Outward shift of the neighbours and maximum shift of a host atom: point defects in crystals that contain yttrium

This table holds calculated outward shift of the neighbours and maximum shift of a host atom for 7 point defects in crystals that contain yttrium. The method is PET-OMat-S, and the program is UPET.

<table>
<tr><th>crystal</th><th>crystal structure</th><th>defect</th><th>mean outward shift of neighbours (Å)</th><th>max. shift of a host atom (Å)</th></tr>
<tr><td>LaYTa2O8</td><td>P2</td><td>Ta vacancy (site 2 of 2), cell of 23 atoms</td><td>0.41</td><td>0.8</td></tr>
<tr><td>YPt2Si2</td><td>P4/nmm</td><td>Pt vacancy (5-fold site), cell of 29 atoms</td><td>−0.24</td><td>0.3</td></tr>
<tr><td>YRh2</td><td>cubic Laves</td><td>Rh-on-Y antisite, cell of 24 atoms</td><td>−0.07</td><td>0.3</td></tr>
<tr><td>Y2Mn2O7</td><td>Fd-3m</td><td>O vacancy (next to 4 Y), cell of 43 atoms</td><td>0.07</td><td>0.1</td></tr>
<tr><td>YSc2In3N6</td><td>Cm</td><td>In vacancy (site 2 of 3), cell of 23 atoms</td><td>0.11</td><td>0.1</td></tr>
<tr><td>NaYS2</td><td>R-3m</td><td>Na-on-Y antisite, cell of 28 atoms</td><td>0.12</td><td>0.1</td></tr>
<tr><td>Y4Sn3</td><td>I-43d</td><td>Sn-on-Y antisite, cell of 28 atoms</td><td>0.00</td><td>0.1</td></tr>
</table>

No clear link between the maximum shift of a host atom and the outward shift of the neighbours shows up in these rows.